**Maximum shift of a host atom and density of states near the Fermi level of point defects in crystals that contain gold**

This table holds the maximum shift of a host atom and density of states near the Fermi level that I calculated for 14 point defects in crystals that contain gold. The calculations were done with PBEsol in the unnamed plane-wave code.

```
crystal     crystal structure                                                                                defect  max. shift of a host atom (Å)  DOS within 0.4 eV of the Fermi level (states/eV per atom)
ThAu                     Cmcm                                                   Au-on-Th antisite, cell of 24 atoms                           0.30                                                       0.99
CuAuSb                   Pmm2                                    Au-on-Cu antisite (12-fold site), cell of 24 atoms                           0.37                                                       0.34
AgAu3                    C2/m                                                      O interstitial, cell of 37 atoms                           0.26                                                       0.29
SrAuSi3                  I4mm  Si vacancy (4-fold site), +0.75% biaxial strain in the (001) plane, cell of 24 atoms                           0.09                                                       0.32
Tl2Au                  I4/mcm                                                          Au vacancy, cell of 23 atoms                           0.09                                                       0.44
AuSn4                    C2/c                                                     Sn interstitial, cell of 31 atoms                           2.07                                                       0.43
CrAu7                   Fm-3m                                                   Au-on-Cr antisite, cell of 32 atoms                           0.03                                                       0.35
AuSn2Sb2                  P-1                                                   Au-on-Sb antisite, cell of 30 atoms                           0.29                                                       0.41
Ca2AgAuSb4              P-4m2                                     Ca-on-Sb antisite (site 1 of 3), cell of 32 atoms                           0.33                                                       0.47
InAu3BiSb              P2_1/m                                                          Sb vacancy, cell of 23 atoms                           1.09                                                       0.43
CuAuSn2                 P-6m2                                           Sn vacancy (next to 6 Au), cell of 31 atoms                           0.11                                                       0.35
AuO                      C2/c                                            Au vacancy (next to 2 O), cell of 31 atoms                           0.07                                                       0.19
Co2AuSn                  Pmmm            Sn-on-Au antisite, +1% biaxial strain in the (100) plane, cell of 32 atoms                           0.10                                                       1.06
K2AuBr4                P4/mmm                                                   Br-on-Au antisite, cell of 28 atoms                           0.62                                                       0.31
```

Comparing the maximum shift of a host atom with the density of states near the Fermi level, I find no consistent pattern. The largest value of maximum shift of a host atom in this set, 2.07 Å, is that of the Sn interstitial in AuSn4. The smallest, 0.03 Å, is that of the Au-on-Cr antisite in CrAu7.